The table below lists the calculated formation energy and volume per atom of 10 crystals of three elements, obtained with PBE in VASP. Note on the columns: the mean atomic mass is derived from the formula, not from the calculations.

```
crystal	structure	formation energy (eV/atom)	mean atomic mass (u)	volume per atom (Å³)
GdCuPb	P6_3/mmc	-0.36	142.7	23.55
Tb4CdCo	F-43m	-0.24	134.5	25.51
Ta2Ni3Si	P6_3/mmc	-0.47	94.3	13.02
LiCoSn4	I4/mcm	-0.15	90.1	20.64
Pr5Mg4Mn2	Pbam	0.05	82.9	27.60
LaZn3Ni8	I4_1/amd	-0.21	67.0	13.36
TmFe4P2	P4_2/mnm	-0.71	64.9	12.51
TiCuAs	P6_3/mmc	-0.35	62.1	15.21
ScTaO4	I4_1/a	-3.13	48.3	11.21
Ti5SiN8	F-43m	-1.26	27.1	10.53
```

Broadly, crystals with a larger volume per atom also tend to have a higher formation energy. Still, there are departures from the trend, such as GdCuPb and LaZn3Ni8. Here GdCuPb has the larger volume per atom, at 23.55 Å³ against 13.36 Å³, while its formation energy is lower, at −0.36 eV/atom against −0.21 eV/atom. Of all entries, Pr5Mg4Mn2 shows the highest formation energy, 0.05 eV/atom, and ScTaO4 the lowest, −3.13 eV/atom.